Results for crystals of two elements: electron–phonon coupling constant, elastic constant C13, elastic constant C33 and density of states near the Fermi level

The electron–phonon coupling constant, elastic constant C13, elastic constant C33 and density of states near the Fermi level of 10 crystals of two elements were computed with PBEsol. The unnamed code was used for all runs, and the table shows the results.

```json
[
  {"crystal": "Ru3Si2 (P-3m1)", "electron–phonon coupling λ": 0.8, "C13 (GPa)": 166.4, "C33 (GPa)": 337, "DOS within 0.2 eV of the Fermi level (states/eV per atom)": 1.0},
  {"crystal": "IrRu (P4/mmm)", "electron–phonon coupling λ": 0.5, "C13 (GPa)": 242.2, "C33 (GPa)": 617, "DOS within 0.2 eV of the Fermi level (states/eV per atom)": 0.9},
  {"crystal": "W5Mo3 (R32)", "electron–phonon coupling λ": 0.3, "C13 (GPa)": 239.1, "C33 (GPa)": 422, "DOS within 0.2 eV of the Fermi level (states/eV per atom)": 0.5},
  {"crystal": "TiS (P4/nmm)", "electron–phonon coupling λ": 1.1, "C13 (GPa)": 77.0, "C33 (GPa)": 95, "DOS within 0.2 eV of the Fermi level (states/eV per atom)": 0.9},
  {"crystal": "PtSb (NiAs type)", "electron–phonon coupling λ": 0.6, "C13 (GPa)": 103.7, "C33 (GPa)": 261, "DOS within 0.2 eV of the Fermi level (states/eV per atom)": 0.4},
  {"crystal": "Ti3N2 (R-3m)", "electron–phonon coupling λ": 0.3, "C13 (GPa)": 127.5, "C33 (GPa)": 423, "DOS within 0.2 eV of the Fermi level (states/eV per atom)": 0.5},
  {"crystal": "TiN (rock salt)", "electron–phonon coupling λ": 0.7, "C13 (GPa)": 122.1, "C33 (GPa)": 651, "DOS within 0.2 eV of the Fermi level (states/eV per atom)": 0.4},
  {"crystal": "RhW (P4/mmm)", "electron–phonon coupling λ": 0.3, "C13 (GPa)": 211.5, "C33 (GPa)": 540, "DOS within 0.2 eV of the Fermi level (states/eV per atom)": 0.5},
  {"crystal": "ScCu (CsCl type)", "electron–phonon coupling λ": 0.4, "C13 (GPa)": 63.5, "C33 (GPa)": 168, "DOS within 0.2 eV of the Fermi level (states/eV per atom)": 0.7},
  {"crystal": "MgB2 (P6/mmm)", "electron–phonon coupling λ": 0.6, "C13 (GPa)": 43.0, "C33 (GPa)": 258, "DOS within 0.2 eV of the Fermi level (states/eV per atom)": 0.2}
]
```

IrRu has the highest elastic constant C13 in the table, 242.2 GPa. MgB2 has the lowest, 43.0 GPa. As a tendency, the elastic constant C13 is higher in crystals whose elastic constant C33 is higher.

An exception to the trend: TiN has a higher elastic constant C33 than W5Mo3 (651 GPa against 422 GPa), but a lower elastic constant C13 (122.1 GPa against 239.1 GPa). MgB2 and TiS also break the trend. MgB2 has the higher elastic constant C33 (258 GPa against 95 GPa), but its elastic constant C13 is lower (43.0 GPa against 77.0 GPa). The elastic constant C33 of W5Mo3 is 422 GPa, close to the 423 GPa of Ti3N2. The elastic constant C13, however, is 239.1 GPa for W5Mo3 and 127.5 GPa for Ti3N2.